The table below lists the maximum gap near the Fermi level and maximum shift of a host atom of 6 point defects in crystals that contain mercury, all calculated with PBE+D3(BJ) in VASP.

| crystal | crystal structure | defect | max. gap near the Fermi level (eV) | max. shift of a host atom (Å) |
|---|---|---|---|---|
| CdHg3I3Br5 | Pmm2 | Hg interstitial, cell of 25 atoms | 1.167 | 1.1 |
| CdHgI4 | P-4m2 | Cd vacancy, cell of 23 atoms | 0.823 | 1.0 |
| HgO | P3_221 | O vacancy, −0.75% biaxial strain in the (0001) plane, cell of 23 atoms | 1.437 | 0.3 |
| MgHgI4 | P2_1/m | I vacancy (site 3 of 4), cell of 23 atoms | 1.010 | 2.1 |
| Cd2Hg2I5Cl3 | Pmm2 | I interstitial, cell of 25 atoms | 0.239 | 2.0 |
| Hg2SiO4 | Fddd | Hg vacancy, cell of 27 atoms | 1.403 | 0.2 |

The maximum gap near the Fermi level is largest for the O vacancy in HgO, at 1.437 eV, and smallest for the I interstitial in Cd2Hg2I5Cl3, at 0.239 eV. Compare the maximum shift of a host atom with the maximum gap near the Fermi level: where the first is larger, the second is usually smaller. A counterexample is found in the Hg interstitial in CdHg3I3Br5 and the Cd vacancy in CdHgI4: 1.1 Å against 1.0 Å in maximum shift of a host atom, so the Hg interstitial in CdHg3I3Br5 has the larger maximum shift of a host atom, but 1.167 eV against 0.823 eV in maximum gap near the Fermi level, so its maximum gap near the Fermi level is larger.